Here are the calculated mean nearest-neighbour distance and effective electron mass for 10 crystals that contain germanium, obtained with PBEsol in CP2K.

| crystal | structure | mean nearest-neighbour distance (Å) | electron mass (mₑ) |
|---|---|---|---|
| TiSi2GeO8 | Imm2 | 1.80 | 1.234 |
| TiPdGe | half-Heusler | 2.56 | 1.142 |
| Na3Co3GeO8 | P2/m | 2.00 | 1.023 |
| SiGeO4 | P312 | 1.66 | 0.598 |
| Si2GeO6 | C222 | 1.64 | 0.549 |
| Si2GeO6 | C2 | 1.64 | 0.517 |
| GeO2 | P3_221 | 1.77 | 0.393 |
| MgZnGe2O6 | R3 | 1.92 | 0.248 |
| Ge3SnO8 | C2/m | 1.93 | 0.191 |
| Cd2SiGeAsP3 | P1 | 2.36 | 0.084 |

The effective electron mass does not follow the mean nearest-neighbour distance in any clear way in this set. TiSi2GeO8 has the largest effective electron mass in the table (1.234 mₑ). The smallest effective electron mass belongs to Cd2SiGeAsP3 (0.084 mₑ). With mean nearest-neighbour distances of 1.80 Å and 1.77 Å, TiSi2GeO8 and GeO2 are close in mean nearest-neighbour distance, yet their effective electron masses of 1.234 mₑ and 0.393 mₑ are not.